### Table of density and maximum atomic spin moment for crystals of space group R-3m

For 10 crystals of space group R-3m, density and maximum atomic spin moment as calculated with PBEsol using VASP 6.6.1.

| crystal | density (g/cm³) | max. spin moment of an atom (μB) |
|---|---|---|
| CoNiPt2 | 16.2 | 1.88 |
| MnAl2CoPt4 | 14.1 | 3.68 |
| ErNbO2 | 10.3 | 2.35 |
| Ni4Rh | 10.0 | 0.73 |
| Nb7Fe6 | 8.9 | 1.11 |
| Fe5Co4Ni | 8.7 | 2.69 |
| Fe3Ni | 8.5 | 2.46 |
| NdTlTe2 | 7.3 | 3.02 |
| CrAgS2 | 5.0 | 2.78 |
| Na2Ni3SbO8 | 5.0 | 0.72 |

In this table, density does not follow maximum atomic spin moment in any clear way. Maximum atomic spin moment hardly separates Ni4Rh and Na2Ni3SbO8 (0.73 μB, 0.72 μB), but density does (10.0 g/cm³, 5.0 g/cm³). 3 crystals contain cobalt. Their mean density is 13.0 g/cm³, that of the others 7.9 g/cm³.